Table of films with (11-20) faces that contain oxygen with work function, band gap and mean nearest-neighbour distance

I computed work function, band gap and mean nearest-neighbour distance for 7 films with (11-20) faces that contain oxygen with PBE, using Quantum ESPRESSO. The results are in the table.

```
crystal        crystal structure    film  work function (eV)  band gap (eV)  mean nearest-neighbour distance (Å)
NaTiO2(11-20)               R-3m   7.5 Å                 1.9           0.00                               2.0556
NaNbO2(11-20)           P6_3/mmc   6.0 Å                 2.6           0.00                               2.0883
Ti2O(11-20)            CdI2 type   4.5 Å                 3.3           0.00                               1.9892
Nb2CO(11-20)               P-6m2   4.5 Å                 3.7           0.00                               2.1305
BaMnO3(11-20)           P6_3/mmc  11.5 Å                 4.4           0.00                               2.0711
CoPdO2(11-20)               R-3m   4.3 Å                 4.7           0.00                               1.8818
KBiO3(11-20)                R-3c   9.1 Å                 6.3           0.00                               2.2020
```

KBiO3(11-20) has the largest mean nearest-neighbour distance in the table, 2.2020 Å. CoPdO2(11-20) has the smallest, 1.8818 Å. Sorting by work function gives no clear order in the mean nearest-neighbour distance.